Table of density, formation energy and volume per atom for crystals that contain strontium

For 10 crystals that contain strontium, I calculated the density, formation energy and volume per atom with SevenNet-l3i5+D3(BJ) as implemented in SevenNet 0.13.0. The results are collected in the following table.

| crystal | structure | density (g/cm³) | formation energy (eV/atom) | volume per atom (Å³) |
|---|---|---|---|---|
| SrTiSnPbO6 | P4mm | 7.111 | −2.343 | 13.02 |
| SrLa2SnO6 | R32 | 5.444 | −2.625 | 17.69 |
| Sr2HfSnO6 | P4/mbm | 6.944 | −2.925 | 13.59 |
| NaSrHfNbO6 | F-43m | 5.938 | −2.949 | 13.37 |
| Sr4Se3S | Pm-3m | 4.388 | −2.157 | 29.30 |
| SrTi2PbO6 | P4mm | 6.559 | −2.799 | 12.32 |
| Ba3Sr2Ta2Nb2O15 | P3m1 | 6.705 | −3.003 | 14.19 |
| Sr3SiO | Pnma | 4.044 | −1.411 | 25.20 |
| BaSrTiSnO6 | I-4 | 6.125 | −2.765 | 13.22 |
| SrHfS3 | P4mm | 4.962 | −1.841 | 24.25 |

In general, the volume per atom is smaller where the density is higher, though not in every case. This does not hold for Sr2HfSnO6 and SrTi2PbO6. Although the density of Sr2HfSnO6 is higher (6.944 g/cm³ compared with 6.559 g/cm³), its volume per atom of 13.59 Å³ is larger than the 12.32 Å³ of SrTi2PbO6. The atoms of Sr2HfSnO6 are heavier on average than those of SrTi2PbO6 (56.8 u against 48.7 u). That is why Sr2HfSnO6 is the denser crystal, despite its larger volume per atom. Some of the crystals considered here exist only on paper, and these calculations do not establish whether they can be made.